Calculations with r2SCAN+rVV10 in the unnamed code gave band gap, ionisation energy and surface energy for 12 films that contain aluminium. The results are listed below.

\begin{tabular}{lrrrrr}
\hline
crystal & crystal structure & film & band gap (eV) & ionisation energy (eV) & surface energy (J/m²) \\
\hline
AlCu2BS4(100) & I-4 & 10.1 Å & 1.038 & 5.8 & 1.40 \\
AlGaIn3P5(010) & Cm & 8.1 Å & 1.574 & 5.6 & 0.91 \\
SrAlGaSe4(101) & P4/nbm & 12.0 Å & 2.307 & 6.0 & 0.73 \\
NbAlO4(010) & Pbcn & 11.3 Å & 3.191 & 7.1 & 1.43 \\
AlN(110) & zinc blende & 13.9 Å & 3.182 & 5.8 & 2.72 \\
AlInO3(10-10) & P6\_3/mmc & 5.6 Å & 2.126 & 6.3 & 1.21 \\
AlP(10-10) & wurtzite & 16.7 Å & 2.114 & 5.9 & 1.04 \\
Al4SbAsP2(11-20) & R3m & 6.0 Å & 0.341 & 5.4 & 0.95 \\
ScAl2InO6(010) & P2\_1/c & 7.7 Å & 2.202 & 6.1 & 1.51 \\
AlInCu2O4(10-10) & P-3m1 & 13.5 Å & 0.609 & 4.8 & 0.71 \\
Mg2AlAgS4(100) & I-42m & 14.2 Å & 1.975 & 6.5 & 1.07 \\
AlWO4(110) & C2/m & 9.7 Å & 1.323 & 5.6 & 1.86 \\
\hline
\end{tabular}

Sorted by ionisation energy, the crystals show a mostly rising band gap. A crystal with a higher ionisation energy usually has a larger band gap. Compare Mg2AlAgS4(100) and AlN(110). For Mg2AlAgS4(100), the ionisation energy is 6.5 eV, for AlN(110) it is 5.8 eV. So the ionisation energy of Mg2AlAgS4(100) is higher. But the band gap of Mg2AlAgS4(100), 1.975 eV, is smaller than that of AlN(110), 3.182 eV.